The table lists the gap between filled and empty levels, outward shift of the neighbours and maximum shift of a host atom of 9 point defects in crystals that contain selenium, calculated with PBE+D3(BJ) in Quantum ESPRESSO 7.5.

| crystal | crystal structure | defect | gap between filled and empty levels (eV) | mean outward shift of neighbours (Å) | max. shift of a host atom (Å) |
|---|---|---|---|---|---|
| Bi3Te2Se | P3m1 | Se-on-Te antisite (site 4 of 4), cell of 36 atoms | 0.08 | -0.1 | 0.096 |
| Sb2Se3 | R-3m | Sb vacancy, cell of 34 atoms | 0.00 | 0.0 | 0.123 |
| Bi4Se3 | R-3m | Se vacancy (6-fold site), cell of 27 atoms | 0.04 | -0.1 | 0.146 |
| Se | P3_221 | Se vacancy, cell of 26 atoms | 0.00 | -0.2 | 0.257 |
| In4Se3S | P3m1 | S vacancy, cell of 31 atoms | 0.41 | -0.3 | 0.261 |
| SiSe2 | P2_1/c | Se vacancy (site 4 of 4), cell of 23 atoms | 1.89 | 0.0 | 0.512 |
| Ga2In2TeSe3 | P3m1 | Ga vacancy (site 2 of 2), −3% biaxial strain in the (0001) plane, cell of 31 atoms | 0.00 | -0.6 | 1.171 |
| In2SeS | R3m | In vacancy (next to 1 In and 3 Se), cell of 27 atoms | 0.00 | -0.8 | 1.232 |
| InSe | P6_3/mmc | In vacancy, +1.5% biaxial strain in the (0001) plane, cell of 31 atoms | 0.00 | -0.7 | 1.354 |

A mean outward shift of the neighbours of -0.6 Å holds for the 4 crystals that contain indium, and a mean of -0.1 Å for all others. The outward shift of the neighbours generally runs against the maximum shift of a host atom: a larger maximum shift of a host atom mostly comes with a smaller outward shift of the neighbours. The tendency does not hold for the Se vacancy in SiSe2 and the Se-on-Te antisite in Bi3Te2Se. With 0.512 Å against 0.096 Å, the Se vacancy in SiSe2 leads in maximum shift of a host atom, while its outward shift of the neighbours of 0.0 Å is larger than the -0.1 Å of the Se-on-Te antisite in Bi3Te2Se.